Using the unnamed code with r2SCAN, I obtained mean nearest-neighbour distance, density of states near the Fermi level, surface energy and work function for 10 films with (11-20) faces that contain platinum. These are listed in the table.

```json
[
  {"crystal": "Ni4PdPt2(11-20)", "crystal structure": "R3m", "film": "6.6 Å", "mean nearest-neighbour distance (Å)": 2.464, "DOS within 0.2 eV of the Fermi level (states/eV per atom)": 0.714, "surface energy (J/m²)": 2.0, "work function (eV)": 4.6},
  {"crystal": "Al6Ni2CuPt(11-20)", "crystal structure": "P3m1", "film": "8.2 Å", "mean nearest-neighbour distance (Å)": 2.419, "DOS within 0.2 eV of the Fermi level (states/eV per atom)": 0.364, "surface energy (J/m²)": 1.6, "work function (eV)": 4.8},
  {"crystal": "Al4CuPt(11-20)", "crystal structure": "R-3m", "film": "8.2 Å", "mean nearest-neighbour distance (Å)": 2.463, "DOS within 0.2 eV of the Fermi level (states/eV per atom)": 0.387, "surface energy (J/m²)": 1.5, "work function (eV)": 4.5},
  {"crystal": "Au2PtIr(11-20)", "crystal structure": "P-6m2", "film": "5.5 Å", "mean nearest-neighbour distance (Å)": 2.573, "DOS within 0.2 eV of the Fermi level (states/eV per atom)": 0.947, "surface energy (J/m²)": 1.5, "work function (eV)": 5.2},
  {"crystal": "AuPt(11-20)", "crystal structure": "WC type", "film": "12.5 Å", "mean nearest-neighbour distance (Å)": 2.702, "DOS within 0.2 eV of the Fermi level (states/eV per atom)": 0.549, "surface energy (J/m²)": 1.4, "work function (eV)": 5.2},
  {"crystal": "SrPt2Si(11-20)", "crystal structure": "P6_222", "film": "7.2 Å", "mean nearest-neighbour distance (Å)": 2.486, "DOS within 0.2 eV of the Fermi level (states/eV per atom)": 0.484, "surface energy (J/m²)": 1.4, "work function (eV)": 3.7},
  {"crystal": "Sc4GaPt3(11-20)", "crystal structure": "R-3m", "film": "11.6 Å", "mean nearest-neighbour distance (Å)": 2.740, "DOS within 0.2 eV of the Fermi level (states/eV per atom)": 0.559, "surface energy (J/m²)": 1.2, "work function (eV)": 3.8},
  {"crystal": "AuPtSn2(11-20)", "crystal structure": "P-3m1", "film": "8.6 Å", "mean nearest-neighbour distance (Å)": 2.701, "DOS within 0.2 eV of the Fermi level (states/eV per atom)": 0.592, "surface energy (J/m²)": 0.9, "work function (eV)": 4.6},
  {"crystal": "BaZnGaPt(11-20)", "crystal structure": "R3m", "film": "8.8 Å", "mean nearest-neighbour distance (Å)": 2.697, "DOS within 0.2 eV of the Fermi level (states/eV per atom)": 0.610, "surface energy (J/m²)": 0.8, "work function (eV)": 2.9},
  {"crystal": "AgPtBi2(11-20)", "crystal structure": "P-3m1", "film": "8.9 Å", "mean nearest-neighbour distance (Å)": 2.781, "DOS within 0.2 eV of the Fermi level (states/eV per atom)": 0.438, "surface energy (J/m²)": 0.7, "work function (eV)": 4.4}
]
```

- Within this set, the mean nearest-neighbour distance does not follow the density of states near the Fermi level in any recognizable manner.
- The largest value of density of states near the Fermi level in this set, 0.947 states/eV per atom, is that of Au2PtIr(11-20). The smallest, 0.364 states/eV per atom, is that of Al6Ni2CuPt(11-20).
- Among the entries, 3 crystals contain gold. Their mean density of states near the Fermi level comes to 0.696 states/eV per atom, while the remaining crystals give 0.508 states/eV per atom.